Listed here are 9 tin vacancies with their defect formation energy and maximum shift of a host atom. I obtained every value from PET-OMat-S calculations run in UPET.

| crystal | crystal structure | defect | defect formation energy (eV) | max. shift of a host atom (Å) |
|---|---|---|---|---|
| MgZnSn2O6 | R3 | Sn vacancy (site 2 of 2), cell of 39 atoms | 9.56 | 0.33 |
| SnSiO4 | Cmmm | Sn vacancy, −1.5% biaxial strain in the (010) plane, cell of 23 atoms | 8.16 | 0.22 |
| Si5SnC6 | P3m1 | Sn vacancy, cell of 47 atoms | 3.61 | 0.22 |
| SnPb2SeS2 | P3m1 | Sn vacancy, +1% biaxial strain in the (0001) plane, cell of 23 atoms | 1.47 | 0.23 |
| GeSn7 | P-43m | Sn vacancy (next to 4 Sn), cell of 31 atoms | 1.38 | 0.65 |
| SiSn9 | R3m | Sn vacancy (site 7 of 9), cell of 29 atoms | 1.34 | 0.69 |
| Li7Sn2 | Cmmm | Sn vacancy (next to 14 Li), cell of 35 atoms | 0.72 | 0.35 |
| Fe3Sn | Fm-3m | Sn vacancy, cell of 31 atoms | 0.35 | 0.91 |
| KInSn | half-Heusler | Sn vacancy, cell of 23 atoms | -0.53 | 0.73 |

On the whole, the maximum shift of a host atom falls as the defect formation energy rises, though not for every pair. The Sn vacancy in MgZnSn2O6 goes against this. Its defect formation energy is higher than that of the Sn vacancy in Si5SnC6 (9.56 eV against 3.61 eV), yet its maximum shift of a host atom is larger (0.33 Å against 0.22 Å).

Each defect is neutral, and its energy assumes that atoms are exchanged with the pure elements.